**Calculated work function and surface energy of films that contain palladium**

This table gives calculated values of work function and surface energy for 11 films that contain palladium. The calculations were done with PBE in GPAW.

\begin{tabular}{lrrrr}
\hline
crystal & crystal structure & film & work function (eV) & surface energy (J/m²) \\
\hline
PdBi2(100) & I4/mmm & 8.4 Å & 4.219 & 0.51 \\
CoPdAs(010) & Pnma & 3.7 Å & 4.665 & 1.50 \\
Al3Pd2(0001) & P-3m1 & 20.9 Å & 4.232 & 1.42 \\
Pd2Pt(001) & I4/mmm & 17.8 Å & 5.048 & 1.53 \\
SrPd2As2(100) & I4/mmm & 8.9 Å & 3.941 & 0.71 \\
CoPd3(111) & Cu3Au type & 4.5 Å & 5.101 & 1.37 \\
Mg2ZnPd(110) & Heusler & 6.9 Å & 3.935 & 0.88 \\
PdPb2(101) & I4/mcm & 4.5 Å & 4.048 & 0.48 \\
PdPt(11-20) & R-3m & 7.0 Å & 4.854 & 1.73 \\
NiPdSiGe(100) & Pmn2\_1 & 3.4 Å & 4.651 & 1.15 \\
AuPdSn2(11-20) & P-3m1 & 6.3 Å & 4.151 & 0.75 \\
\hline
\end{tabular}

Of the crystals in the table, CoPd3(111) has the largest work function, at 5.101 eV, and Mg2ZnPd(110) has the smallest, at 3.935 eV. There is a tendency here: the higher the surface energy, the larger the work function. It does not hold for every pair. Not every pair follows this. The work function of Mg2ZnPd(110) (3.935 eV) is smaller than that of PdBi2(100) (4.219 eV), even though Mg2ZnPd(110) has a higher surface energy, 0.88 J/m² against 0.51 J/m².